On the surface energy, band gap and ionisation energy of films with (010) faces

For 9 films with (010) faces, the surface energy, band gap and ionisation energy were calculated with PBEsol in VASP, and the results are collected in the following table.

| crystal | crystal structure | film | surface energy (J/m²) | band gap (eV) | ionisation energy (eV) |
|---|---|---|---|---|---|
| Na3Ag2Cl5(010) | Immm | 5.5 Å | 0.2 | 2.257 | 5.31 |
| LiAsSe2(010) | Cc | 5.4 Å | 0.2 | 0.924 | 5.32 |
| VTlO3(010) | Pbcm | 11.0 Å | 0.2 | 2.693 | 6.87 |
| ZnAsS(010) | Pnma | 3.7 Å | 0.3 | 1.093 | 5.03 |
| Ge5C3(010) | Cm | 5.0 Å | 0.5 | 0.634 | 4.78 |
| Ga3In2SbAs4(010) | Cm | 8.4 Å | 0.6 | 0.930 | 4.89 |
| ZrTiPb2O6(010) | Amm2 | 12.0 Å | 0.8 | 2.359 | 5.49 |
| SnSiO4(010) | P2_12_12 | 4.9 Å | 0.8 | 2.957 | 8.13 |
| YIn2Cu3O6(010) | C2/m | 5.1 Å | 0.9 | 0.877 | 4.79 |

Crystals with a larger band gap tend to have a higher ionisation energy as well. The tendency does not hold for ZnAsS(010) and LiAsSe2(010). Here ZnAsS(010) has the larger band gap (1.093 eV, against 0.924 eV for LiAsSe2(010)), but its ionisation energy, 5.03 eV, is lower than the 5.32 eV found for LiAsSe2(010). Among the crystals listed, SnSiO4(010) has the largest band gap, at 2.957 eV, whereas the smallest band gap, 0.634 eV, belongs to Ge5C3(010). The 4 crystals that contain oxygen have a mean band gap of 2.221 eV, while the mean for the remaining crystals is 1.168 eV.